Crystals of space group Pm: Young's modulus, effective hole mass and bulk modulus

This brief covers 12 crystals of space group Pm. The Young's modulus, effective hole mass and bulk modulus in the table come from my PBEsol calculations in the unnamed plane-wave code.

| crystal | Young's modulus (GPa) | hole mass (mₑ) | bulk modulus (GPa) |
|---|---|---|---|
| Al2GaB5N8 | 431.0 | 1.07 | 275.69 |
| Si7PbC8 | 370.8 | 0.61 | 201.52 |
| YAl2GaN4 | 169.9 | 2.28 | 163.67 |
| HfGeSn2O8 | 122.3 | 2.37 | 168.47 |
| Al2Ga3In2BP8 | 118.9 | 0.24 | 84.21 |
| AlGaAsP | 113.2 | 0.24 | 78.04 |
| Ga6SbAs2P3 | 111.2 | 0.12 | 72.23 |
| ZrHfTi2O8 | 59.6 | 4.15 | 44.44 |
| In4TeS3 | 48.4 | 0.38 | 31.83 |
| Mg2Cd2TeS3 | 42.2 | 0.45 | 51.87 |
| Cd4TeSe2S | 40.7 | 0.16 | 50.45 |
| Al4SeS3 | 39.0 | 0.85 | 31.12 |

The highest bulk modulus in the table belongs to Al2GaB5N8, at 275.69 GPa, and the lowest to Al4SeS3, at 31.12 GPa. On the whole, the bulk modulus follows the Young's modulus: a higher Young's modulus mostly comes with a higher bulk modulus.

Compare ZrHfTi2O8 with Mg2Cd2TeS3: ZrHfTi2O8 has the higher Young's modulus (59.6 GPa versus 42.2 GPa), but a bulk modulus (44.44 GPa) that is lower than that of Mg2Cd2TeS3 (51.87 GPa). I find another exception in In4TeS3 and Cd4TeSe2S: In4TeS3 has the higher Young's modulus of the two (48.4 GPa versus 40.7 GPa) and still shows a lower bulk modulus (31.83 GPa versus 50.45 GPa). Mean bulk modulus: 41.32 GPa for the 4 crystals that contain sulfur, 136.03 GPa for all others.